**Poisson's ratio and transverse speed of sound for a set of crystals of space group P4/mmm that contain oxygen**

Using SevenNet-l3i5 in SevenNet 0.13.0, we obtain the Poisson's ratio and transverse speed of sound of 14 crystals of space group P4/mmm that contain oxygen. The table below lists the results. Not every crystal here is known to exist outside of calculations, and this kind of calculation cannot settle whether it can be made.

| crystal | Poisson's ratio | transverse speed of sound (km/s) |
|---|---|---|
| InAgO | 0.3874 | 1.3 |
| LiLaRu2O6 | 0.4127 | 2.3 |
| KRu2BiO6 | 0.3805 | 2.5 |
| Sr2CaTa3O9 | 0.3647 | 2.8 |
| ZrHfPb2O6 | 0.2904 | 3.0 |
| Ca3HgO4 | 0.2752 | 3.1 |
| BaTaPO2 | 0.2695 | 3.3 |
| Sr2FeBiO6 | 0.2597 | 3.3 |
| ZrTiSn2O6 | 0.3057 | 3.5 |
| Sr2NbSnO6 | 0.2887 | 3.6 |
| NaYSn2O6 | 0.2869 | 3.7 |
| Ba3Zr2HfO9 | 0.2487 | 3.7 |
| K2TaSbO6 | 0.2163 | 4.3 |
| Sc2TiAlO6 | 0.3139 | 4.5 |

In most cases, a crystal with a higher Poisson's ratio has a lower transverse speed of sound. Compared with Sr2FeBiO6, Sc2TiAlO6 has a higher Poisson's ratio, 0.3139 against 0.2597, but a transverse speed of sound that is higher, 4.5 km/s against 3.3 km/s. The transverse speed of sound ranges from 1.3 km/s for InAgO to 4.5 km/s for Sc2TiAlO6.